This table contains mean nearest-neighbour distance and maximum zone-centre phonon frequency without LO shift of 19 crystals that contain silicon. The values come from PBE calculations run in VASP.

| crystal | structure | mean nearest-neighbour distance (Å) | max. phonon at Γ, no LO shift (cm⁻¹) |
|---|---|---|---|
| HfSi2O6 | C2 | 1.666 | 1066 |
| YAlSi2O7 | C2 | 1.714 | 960 |
| HfSi5N8 | R-3m | 1.852 | 922 |
| ZrSi5C6 | P31m | 1.906 | 884 |
| Si2PbC3 | P3m1 | 1.938 | 862 |
| ZnSiO3 | R32 | 1.853 | 778 |
| NbSiC2 | P3m1 | 1.968 | 760 |
| Mg4SiSnO8 | C2/m | 1.914 | 677 |
| Si4GeC3 | P-43m | 2.004 | 638 |
| Si7Sn | Pmm2 | 2.395 | 488 |
| Si3Ge4Sn | Pmm2 | 2.451 | 387 |
| BaSi2 | P6/mmm | 2.779 | 384 |
| SiGe5 | P3m1 | 2.455 | 379 |
| SrIn2Si2 | I4/mmm | 2.797 | 368 |
| Ti2SiGe | Pmmm | 2.634 | 356 |
| YbNi2SiGe | I4mm | 2.466 | 355 |
| ZrSi | rock salt | 2.699 | 348 |
| MnAgSi | half-Heusler | 2.602 | 233 |
| SiPb | rock salt | 2.932 | 171 |

The largest mean nearest-neighbour distance in the table belongs to SiPb (2.932 Å), the smallest to HfSi2O6 (1.666 Å). Mean nearest-neighbour distance and maximum zone-centre phonon frequency without LO shift tend to move in opposite directions here. Crystals with a larger mean nearest-neighbour distance mostly show a lower maximum zone-centre phonon frequency without LO shift. BaSi2 and YbNi2SiGe do not follow this tendency. BaSi2 has the larger mean nearest-neighbour distance (2.779 Å against 2.466 Å), but its maximum zone-centre phonon frequency without LO shift is higher (384 cm⁻¹ against 355 cm⁻¹). The comparison of SrIn2Si2 with MnAgSi runs against the tendency too: mean nearest-neighbour distance is 2.797 Å for SrIn2Si2 and 2.602 Å for MnAgSi, so SrIn2Si2 has the larger mean nearest-neighbour distance, but maximum zone-centre phonon frequency without LO shift is 368 cm⁻¹ for SrIn2Si2 and 233 cm⁻¹ for MnAgSi, which makes it higher for SrIn2Si2.